### Calculated net spin moment per atom, volume per atom and formation energy of crystals of three elements

We consider here 14 crystals of three elements, whose net spin moment per atom, volume per atom and formation energy were computed with PBE+U in VASP 6.6.1 and are listed in the table that follows.

```
crystal    structure  net moment per atom (μB)  volume per atom (Å³)  formation energy (eV/atom)
YV2F11        I4/mcm                      0.14                  13.7                       -3.39
BaNiF4        Cmc2_1                      0.00                  15.1                       -3.29
GdFeO3          Pnma                      0.00                  11.8                       -2.83
V4In2O9         C2/m                      0.27                  13.8                       -2.16
Li14Mn2O9        P-3                      0.40                   9.7                       -2.04
VAsO5         P2_1/c                      0.00                  13.9                       -1.94
CrCoO3           R3c                      0.60                   9.5                       -1.80
Gd3Pt4Ge6     P2_1/m                      0.00                  19.7                       -0.87
GdGaPd2         Pnma                      1.81                  19.0                       -0.85
Gd2Zr3Ir3   P6_3/mcm                      1.83                  21.2                       -0.57
Eu2Ga10Pt     I4/mmm                      0.00                  20.5                       -0.47
BaGdGa          Pnma                      0.00                  33.6                       -0.29
EuAl6Fe6        Immm                      0.25                  14.4                       -0.27
Gd3Mg2Tl2   P6_3/mmc                      0.00                  28.8                       -0.15
```

At -0.15 eV/atom, the formation energy of Gd3Mg2Tl2 is the highest in the table, whereas that of YV2F11, at -3.39 eV/atom, is the lowest. Taken as a whole, the table shows the volume per atom increasing with the formation energy, albeit not in every case. Compare CrCoO3 with BaNiF4: the formation energy is higher for CrCoO3 (-1.80 eV/atom, against -3.29 eV/atom), whereas the volume per atom is smaller (9.5 Å³, against 15.1 Å³). A mean formation energy of -2.50 eV/atom is found for the 3 crystals that contain vanadium, and one of -1.22 eV/atom for the remaining crystals.